### Density and volume per atom of crystals that contain lithium

We calculated the density and volume per atom of 9 crystals that contain lithium with PBE, using VASP, and collected the results in the table. You can get the mean atomic mass from the formula alone, without any calculation of the crystal.

| crystal | density (g/cm³) | volume per atom (Å³) | mean atomic mass (u) |
|---|---|---|---|
| LiRu (Fd-3m) | 7.05 | 12.7 | 54.0 |
| Li4F (Im-3m) | 1.07 | 14.6 | 9.4 |
| LiHf2O2 (P-3m1) | 8.11 | 16.2 | 79.2 |
| Li3Sc (P6_3/mmc) | 1.32 | 20.7 | 16.4 |
| Li3Hf3Pb (P6mm) | 9.33 | 19.4 | 109.1 |
| Li6GeBr2 (P4/mmm) | 2.22 | 22.8 | 30.5 |
| Li5Be (P-62m) | 0.75 | 16.1 | 7.3 |
| Li2Y (cubic Laves) | 2.40 | 23.7 | 34.3 |
| Li3S2 (P4/mmm) | 1.14 | 24.7 | 17.0 |

Start with the extremes: the volume per atom is largest for Li3S2, at 24.7 Å³, and smallest for LiRu, at 12.7 Å³. The mean atomic mass does not follow the volume per atom in any clear way here.